For 14 selenium-doped crystals, the gap between filled and empty levels and change in volume per atom were calculated with r2SCAN in the unnamed code and are given in the table.

```
crystal	crystal structure	defect	gap between filled and empty levels (eV)	change in volume (%)
V2O5	Pmmn	Se-doped, cell of 28 atoms	1.09	12.2
ZnGaNO	Pca2_1	Se-doped, cell of 32 atoms	0.00	5.7
BN	wurtzite	Se-doped, cell of 48 atoms	0.00	5.5
PbO2	Pa-3	Se-doped, cell of 24 atoms	0.00	5.4
Ba2LaTaO6	R-3	Se-doped, cell of 30 atoms	3.01	4.6
Mg2AsN3	Cmc2_1	Se-doped, cell of 48 atoms	0.74	4.0
MgO2	Pa-3	Se-doped, cell of 48 atoms	3.56	3.9
Ga4GeO8	C2/m	Se-doped, cell of 39 atoms	2.54	2.1
GaP	wurtzite	Se-doped, cell of 48 atoms	0.00	1.2
KClO3	P2_1/m	Se-doped, cell of 40 atoms	1.27	1.1
Ga7InAs8	Cm	Se-doped, cell of 32 atoms	0.00	1.1
Ga3AsP2	Cm	Se-doped, cell of 36 atoms	0.00	0.5
La3Au3Bi4	I-43d	Se-doped, cell of 40 atoms	0.00	-0.3
TaCu3Te4	P-43m	Se-doped, cell of 32 atoms	1.27	-0.9
```

Change in volume per atom ranges from -0.9 % for Se-doped TaCu3Te4 to 12.2 % for Se-doped V2O5. No clear link between change in volume per atom and gap between filled and empty levels appears here. For the 7 crystals that contain oxygen, the mean change in volume per atom is 5.0 %, against 1.6 % for the others.